**Calculated formation energy and minimum direct gap of crystals that contain tantalum**

The table below lists the formation energy and minimum direct gap of 10 crystals that contain tantalum, all calculated with PBE in the unnamed code.

| crystal | formation energy (eV/atom) | minimum direct gap (eV) |
|---|---|---|
| LuTaO4 (P2/c) | -3.21 | 4.4 |
| Mg4Ta2O9 (P-3c1) | -2.82 | 4.3 |
| LuYTa2O8 (C2) | -3.23 | 4.3 |
| ScTaO4 (C2/c) | -3.12 | 3.9 |
| RbTaO3 (R3m) | -2.56 | 3.3 |
| K4TaSbO6 (P3) | -1.85 | 3.1 |
| Ta2O5 (Pbam) | -2.78 | 3.0 |
| KTaO3 (cubic perovskite) | -2.66 | 2.8 |
| LaScTa2S8 (Cm) | -1.26 | 1.0 |
| Ta2NbAsO10 (Pm) | -2.25 | 0.7 |

The formation energy is highest for LaScTa2S8, at -1.26 eV/atom, and lowest for LuYTa2O8, at -3.23 eV/atom. The formation energy and the minimum direct gap tend to move in opposite directions: where the formation energy is higher, the minimum direct gap is mostly smaller. This is not without exceptions. RbTaO3, whose formation energy of -2.56 eV/atom is higher than that of Ta2O5 (-2.78 eV/atom), has a minimum direct gap of 3.3 eV, which is larger than the 3.0 eV of Ta2O5.